# Young's modulus, lattice parameter b and lattice parameter c of crystals of space group P1 that contain selenium

The Young's modulus, lattice parameter b and lattice parameter c in the following table were computed in SevenNet with SevenNet-l3i5, for 9 crystals of space group P1 that contain selenium. The mean atomic mass needs no calculation of this kind, since it follows from the formula of each crystal.

| crystal | mean atomic mass (u) | Young's modulus (GPa) | b (Å) | c (Å) |
|---|---|---|---|---|
| CsRbLu2Se4 | 110.5 | 51 | 8.5207 | 11.0742 |
| Al3GaTeSeS2 | 52.7 | 38 | 7.1059 | 10.1035 |
| ZnCu2GeTeSe3 | 78.7 | 53 | 5.7718 | 7.0085 |
| Ga2CuAgTe2SeS | 84.6 | 46 | 6.0007 | 7.1751 |
| Al3Ga5Te2Se2S4 | 60.7 | 32 | 7.1742 | 10.0626 |
| AlGa3TeSeS2 | 63.4 | 32 | 7.1460 | 10.0604 |
| Na4Mg2SeS3 | 31.6 | 30 | 7.9068 | 8.9405 |
| ZnCu2GeTe2Se2 | 84.8 | 52 | 5.8736 | 7.1201 |
| ZnCu2GeTe3Se | 90.9 | 50 | 5.9789 | 7.2713 |

- As a rule, a higher Young's modulus goes with a higher mean atomic mass in this table, with some exceptions.
- This does not hold for ZnCu2GeTeSe3 and ZnCu2GeTe3Se. Although ZnCu2GeTeSe3 has a higher Young's modulus, 53 GPa against 50 GPa, its mean atomic mass of 78.7 u is lower than the 90.9 u of ZnCu2GeTe3Se.
- The lowest Young's modulus belongs to Na4Mg2SeS3, at 30 GPa. The highest belongs to ZnCu2GeTeSe3, at 53 GPa.
- Taking the 5 crystals that contain sulfur on their own, their Young's modulus averages 36 GPa, against 52 GPa for the rest.